**Table of densities of states near the Fermi level for crystals that contain tungsten**

The table covers 9 crystals that contain tungsten. Their densities of states near the Fermi level were not measured but calculated, using PBEsol as implemented in SIESTA. Relaxed structures were taken from prior PBE calculations. The mean atomic mass was worked out from the formula and was not part of the computed results.

| crystal | mean atomic mass (u) | DOS within 0.2 eV of the Fermi level (states/eV per atom) |
|---|---|---|
| CrWB8 (C2/m) | 32.2 | 0.115 |
| Hf4WC5 (R-3m) | 95.8 | 0.203 |
| TiW2B6 (R-3m) | 53.4 | 0.401 |
| Hf2W2C3 (R-3m) | 108.7 | 0.469 |
| NbWMo2 (Cmm2) | 117.2 | 0.479 |
| Ta3Ru5W2 (P2/m) | 141.6 | 0.625 |
| NbW (Cmme) | 138.4 | 0.643 |
| Nb2WMo (Cmm2) | 116.4 | 0.650 |
| WPb2 (P6_222) | 199.4 | 0.696 |

The density of states near the Fermi level ranged from 0.115 states/eV per atom for CrWB8 to 0.696 states/eV per atom for WPb2. A higher mean atomic mass tended to go with a higher density of states near the Fermi level in this table. Ta3Ru5W2 and Nb2WMo did not fit this. The mean atomic mass of Ta3Ru5W2 was higher (141.6 u against 116.4 u), but its density of states near the Fermi level, 0.625 states/eV per atom, was lower than the 0.650 states/eV per atom of Nb2WMo.